Using VASP 6.6.1 with PBE, I obtained the distance to the site's neighbours and change in volume per atom of 13 point defects in crystals that contain tin, listed in the table below.

| crystal | crystal structure | defect | mean distance to neighbours (Å) | change in volume (%) |
|---|---|---|---|---|
| SnO2 | Cmmm | 25% P, −2.4% biaxial strain in the (110) plane | 2.675 | 27.36 |
| FeCo2Sn3 | Pmma | 8.33% Ge | 2.534 | -1.76 |
| Co3Sn2S2 | R-3m | 25% Sb | 2.748 | 0.35 |
| SiGe4Sn3 | P3m1 | 25% Sb | 2.759 | 8.06 |
| Si3Ge4Sn | Cm | 12.5% C | 2.105 | -7.88 |
| Si5Sn | P3m1 | Sb-doped, cell of 24 atoms | 2.634 | 2.42 |
| Si11Sn | Cm | Ga-doped, cell of 36 atoms | 2.506 | 0.17 |
| Cu2ZnSnSe4 | I-4 | Hg-doped, cell of 32 atoms | 2.691 | 3.00 |
| SiSnC2 | P3m1 | N-doped, cell of 32 atoms | 2.111 | 0.02 |
| PtSnSe | P2_13 | As-doped, cell of 24 atoms | 2.558 | -1.04 |
| WSn2 | P6_222 | 5.56% Sb | 2.989 | 0.51 |
| Si5Ge3Sn2 | R3m | 11.1% As | 2.594 | 0.22 |
| CdSnS3 | R-3 | Tl-doped, cell of 30 atoms | 2.754 | 2.08 |

- There is a general tendency for the change in volume per atom to be larger when the distance to the site's neighbours is larger.
- This does not hold for WSn2 with 5.56% Sb and SnO2 with 25% P. Although the distance to the site's neighbours of WSn2 with 5.56% Sb is larger (2.989 Å compared with 2.675 Å), its change in volume per atom of 0.51 % is smaller than the 27.36 % of SnO2 with 25% P.
- The distance to the site's neighbours ranges from 2.105 Å for Si3Ge4Sn with 12.5% C to 2.989 Å for WSn2 with 5.56% Sb.